The table covers 10 films with (11-20) faces. Its columns give the work function, density of states near the Fermi level and mean nearest-neighbour distance, computed with r2SCAN in VASP 6.6.1.

| crystal | crystal structure | film | work function (eV) | DOS within 0.2 eV of the Fermi level (states/eV per atom) | mean nearest-neighbour distance (Å) |
|---|---|---|---|---|---|
| Hf2TiCN2(11-20) | P3m1 | 4.7 Å | 3.3 | 0.476 | 2.114 |
| ScBC(11-20) | P6_3/mmc | 4.4 Å | 3.3 | 0.441 | 1.880 |
| ZrHf2CN(11-20) | R3m | 8.1 Å | 3.4 | 0.720 | 2.141 |
| Nb2PC(11-20) | P6_3/mmc | 6.5 Å | 4.2 | 0.509 | 2.231 |
| HfB2(11-20) | P6/mmm | 4.7 Å | 4.3 | 0.355 | 1.997 |
| AgRu(11-20) | R-3m | 6.8 Å | 4.4 | 1.099 | 2.593 |
| ScAuSi(11-20) | P-6m2 | 6.3 Å | 4.4 | 0.459 | 2.593 |
| Si3C(11-20) | P3m1 | 10.1 Å | 4.6 | 0.106 | 1.990 |
| Ge5C(11-20) | P3m1 | 5.7 Å | 4.8 | 0.315 | 2.200 |
| MgGeSb2(11-20) | P3m1 | 6.6 Å | 5.0 | 0.779 | 2.652 |

AgRu(11-20) has the highest density of states near the Fermi level in the table, at 1.099 states/eV per atom. Si3C(11-20) has the lowest density of states near the Fermi level, at 0.106 states/eV per atom. Compare the mean nearest-neighbour distance with the density of states near the Fermi level. In most cases the crystal whose mean nearest-neighbour distance is larger also has the higher density of states near the Fermi level. ScAuSi(11-20) is an exception. Its mean nearest-neighbour distance is larger than that of ZrHf2CN(11-20) (2.593 Å against 2.141 Å). Yet its density of states near the Fermi level is lower: 0.459 states/eV per atom against 0.720 states/eV per atom. The same happens with Ge5C(11-20) and Hf2TiCN2(11-20). Of the two, Ge5C(11-20) has the larger mean nearest-neighbour distance: 2.200 Å as against 2.114 Å. But the density of states near the Fermi level of Ge5C(11-20) is lower than that of Hf2TiCN2(11-20), at 0.315 states/eV per atom as against 0.476 states/eV per atom. For the 6 crystals that contain carbon, the density of states near the Fermi level averages 0.428 states/eV per atom. For all the others it averages 0.673 states/eV per atom.